Data brief: minimum optical phonon frequency and Fermi velocity of crystals of space group I4/mmm

Calculations with PBE in VASP 6.6.1 gave the minimum optical phonon frequency and Fermi velocity of 8 crystals of space group I4/mmm, which are listed in the table.

| crystal | min. optical phonon at Γ (cm⁻¹) | mean Fermi velocity (×10⁵ m/s) |
|---|---|---|
| FePt2 | 83.9 | 5.207 |
| TaNb2 | 148.2 | 4.763 |
| Zr2Au | 87.1 | 4.172 |
| PdIr2 | 118.5 | 3.825 |
| FeNi2 | 172.6 | 3.626 |
| AlRh2 | 114.4 | 2.934 |
| Fe2CoNi | 184.4 | 2.875 |
| Cr2Al | 212.5 | 2.629 |

The highest minimum optical phonon frequency in the table belonged to Cr2Al (212.5 cm⁻¹), the lowest to FePt2 (83.9 cm⁻¹). Crystals with a higher minimum optical phonon frequency mostly had a lower Fermi velocity. Against this, TaNb2 had a higher minimum optical phonon frequency than AlRh2 (148.2 cm⁻¹ and 114.4 cm⁻¹), while its Fermi velocity was higher (4.763 ×10⁵ m/s and 2.934 ×10⁵ m/s).